### Formation energy and band gap in a set of crystals that contain tellurium

Below you'll find formation energy and band gap of 12 crystals that contain tellurium, as calculated with r2SCAN+rVV10 in VASP. Keep in mind that the mean atomic mass is simply worked out from the formula.

```json
[
  {"crystal": "Re2W2Te7Se", "structure": "P3m1", "formation energy (eV/atom)": 0.019, "band gap (eV)": 0.0, "mean atomic mass (u)": 143},
  {"crystal": "Au2Ge2Te5", "structure": "P-3m1", "formation energy (eV/atom)": -0.024, "band gap (eV)": 0.0, "mean atomic mass (u)": 131},
  {"crystal": "HgTe", "structure": "rock salt", "formation energy (eV/atom)": -0.058, "band gap (eV)": 0.0, "mean atomic mass (u)": 164},
  {"crystal": "WMoTe4", "structure": "Cmm2", "formation energy (eV/atom)": -0.182, "band gap (eV)": 1.0, "mean atomic mass (u)": 132},
  {"crystal": "Re2WTe2Se2S2", "structure": "P3m1", "formation energy (eV/atom)": -0.245, "band gap (eV)": 0.0, "mean atomic mass (u)": 115},
  {"crystal": "WTeSe", "structure": "Pm", "formation energy (eV/atom)": -0.318, "band gap (eV)": 0.9, "mean atomic mass (u)": 130},
  {"crystal": "Ga2HgTe4", "structure": "I-4", "formation energy (eV/atom)": -0.344, "band gap (eV)": 1.1, "mean atomic mass (u)": 121},
  {"crystal": "VTe2", "structure": "P6_3mc", "formation energy (eV/atom)": -0.430, "band gap (eV)": 0.0, "mean atomic mass (u)": 102},
  {"crystal": "Pb4Bi4Te5Se5", "structure": "Pm", "formation energy (eV/atom)": -0.432, "band gap (eV)": 0.9, "mean atomic mass (u)": 150},
  {"crystal": "RhTe2", "structure": "CdI2 type", "formation energy (eV/atom)": -0.439, "band gap (eV)": 0.0, "mean atomic mass (u)": 119},
  {"crystal": "Mo4Te5Se3", "structure": "Cm", "formation energy (eV/atom)": -0.447, "band gap (eV)": 0.7, "mean atomic mass (u)": 105},
  {"crystal": "Ge4TeSeO2", "structure": "Pm", "formation energy (eV/atom)": -0.540, "band gap (eV)": 0.0, "mean atomic mass (u)": 66}
]
```

In general, a higher mean atomic mass comes with a higher formation energy in this table. Against the tendency, Pb4Bi4Te5Se5 and Re2WTe2Se2S2 stand the other way round in formation energy: Pb4Bi4Te5Se5 has the higher mean atomic mass (150 u vs. 115 u), but a formation energy of −0.432 eV/atom, which is lower than −0.245 eV/atom. HgTe and Re2W2Te7Se break the pattern as well. The mean atomic mass of HgTe is higher, at 164 u compared with 143 u, but its formation energy (−0.058 eV/atom) is lower than that of Re2W2Te7Se (0.019 eV/atom). Re2W2Te7Se has the highest formation energy here (0.019 eV/atom), and Ge4TeSeO2 the lowest (−0.540 eV/atom). Au2Ge2Te5 and WTeSe have nearly the same mean atomic mass (131 u and 130 u), yet their formation energy differs clearly, −0.024 eV/atom against −0.318 eV/atom. Whether every crystal here can be made is not something these calculations show. Some are known only on paper.